Calculated density of states near the Fermi level, transverse speed of sound and electron–phonon coupling constant of crystals of space group P-6m2 that contain tin

The table below lists the density of states near the Fermi level, transverse speed of sound and electron–phonon coupling constant of 9 crystals of space group P-6m2 that contain tin, all calculated with PBEsol in the unnamed plane-wave code.

| crystal | DOS within 0.2 eV of the Fermi level (states/eV per atom) | transverse speed of sound (km/s) | electron–phonon coupling λ |
|---|---|---|---|
| InNi6Sn | 1.059 | 2.697 | 0.118 |
| In2Ni3Sn | 0.513 | 2.607 | 0.186 |
| Ti4InSnC2 | 0.371 | 4.052 | 0.192 |
| Ni3Cu3Sn2 | 0.544 | 2.447 | 0.217 |
| InCu6Sn | 0.299 | 2.191 | 0.315 |
| InAg6Sn | 0.296 | 1.764 | 0.319 |
| InCu2Sn | 0.333 | 2.015 | 0.334 |
| Cu3Pd3Sn2 | 0.408 | 2.128 | 0.344 |
| InAu2Sn | 0.311 | 1.379 | 0.454 |

There is a rough trend that the transverse speed of sound is lower where the electron–phonon coupling constant is larger. Cu3Pd3Sn2 and InAg6Sn go the other way. Although the electron–phonon coupling constant of Cu3Pd3Sn2 (0.344) is larger than that of InAg6Sn (0.319), the transverse speed of sound of Cu3Pd3Sn2 (2.128 km/s) is higher than that of InAg6Sn (1.764 km/s). The electron–phonon coupling constant ranges from 0.118 for InNi6Sn up to 0.454 for InAu2Sn.